### Table of minimum direct gaps for crystals of space group P2_1/c

This entry covers 12 crystals of space group P2_1/c. Their minimum direct gaps come from PBEsol calculations run in Quantum ESPRESSO 7.5. The column for the mean atomic mass is taken from the formula rather than from the calculations.

| crystal | mean atomic mass (u) | minimum direct gap (eV) |
|---|---|---|
| Zn3P2O8 | 29.7 | 3.696 |
| LiNbO3 | 29.6 | 3.448 |
| MgTi2P2O10 | 22.8 | 3.383 |
| K2SnCl6 | 45.5 | 2.851 |
| CuBO2 | 26.6 | 1.646 |
| LiAgF4 | 31.8 | 1.627 |
| Rb3CuO2 | 58.7 | 1.551 |
| BiSbO4 | 65.8 | 1.460 |
| LaCuS2 | 66.6 | 1.185 |
| CuP2 | 41.8 | 0.805 |
| RuSbTe | 116.8 | 0.779 |
| CsSb | 127.3 | 0.592 |

In general, where the mean atomic mass is higher, the minimum direct gap is smaller, with some exceptions. Zn3P2O8 and MgTi2P2O10 go against this: Zn3P2O8 has a mean atomic mass of 29.7 u and MgTi2P2O10 one of 22.8 u, but the minimum direct gap is 3.696 eV for Zn3P2O8 and 3.383 eV for MgTi2P2O10, so that of Zn3P2O8 is larger.